For 8 crystals of space group Cm, the table gives the density and volume per atom as calculated with PET-MAD-S 1.6 in UPET. Mean atomic masses come from the formulas, not from the calculations.

```
crystal,density (g/cm³),mean atomic mass (u),volume per atom (Å³)
Ga2InN3,6.471,49.38,12.7
Zr4Ti2NbMoSi8,5.634,54.64,16.1
Y2GaIn3N6,5.964,56.34,15.7
Zr5HfN6,8.328,59.89,11.9
Zr2WMo3N6,9.406,61.52,10.9
TaNbW2S2O6,8.439,66.80,13.1
W2MoSi3Ge3,9.977,85.09,14.2
GaIn4Sb3P2,5.344,95.62,29.7
```

In most cases, a crystal with a higher density has a smaller volume per atom. W2MoSi3Ge3 and Zr5HfN6 are an exception. With 9.977 g/cm³ against 8.328 g/cm³, W2MoSi3Ge3 has the higher density, yet its volume per atom of 14.2 Å³ is larger than the 11.9 Å³ of Zr5HfN6. Although the volume per atom of W2MoSi3Ge3 is larger, its mean atomic mass of 85.09 u against 59.89 u for Zr5HfN6 more than makes up for it, so W2MoSi3Ge3 is the denser of the two.